# The Poisson's ratio, elastic constant C44, elastic constant C33 and longitudinal speed of sound of crystals of four elements

The table lists the Poisson's ratio, elastic constant C44, elastic constant C33 and longitudinal speed of sound of 14 crystals of four elements, calculated with PET-OMat-S in UPET 0.3.1.

```
crystal      structure  Poisson's ratio  C44 (GPa)  C33 (GPa)  longitudinal speed of sound (km/s)
Cs2ZrPCl         P-6m2             0.35        5.5         43                               3.068
TiNbMoC2           R3m             0.28       87.6        381                               7.309
Zn2Cd4Se3S3       P3m1             0.34       16.3         97                               3.942
Zr2NiRuSi2        R-3m             0.35       61.9        194                               5.490
Ga2In2Sb3As        R3m             0.27       20.2         85                               3.695
Mg2Cd2TeSe3        R3m             0.34       12.5         70                               3.714
Hf2Nb2CrN5      I4/mmm             0.32       59.3        442                               6.126
FeNiC2O6           R-3             0.29       42.9        143                               6.860
HfSi5SnC5         P3m1             0.19       99.2        459                               7.769
Zr3HfAl2C2        P3m1             0.21       83.6        237                               6.095
ScGaInN3          P3m1             0.30       80.2        346                               6.650
ZrInFeAu          P4mm             0.35       31.3        136                               3.715
MnFeCoNi9         P4mm             0.28      131.1        249                               5.845
Zr2TiTaN4       P4/mmm             0.29       94.9        535                               7.117
```

The highest elastic constant C44 belongs to MnFeCoNi9 (131.1 GPa), the lowest to Cs2ZrPCl (5.5 GPa). In most cases, the elastic constant C44 is higher where the elastic constant C33 is higher. Hf2Nb2CrN5 departs from this trend: its elastic constant C33 of 442 GPa exceeds the 237 GPa of Zr3HfAl2C2, yet its elastic constant C44 of 59.3 GPa is lower than the 83.6 GPa of Zr3HfAl2C2.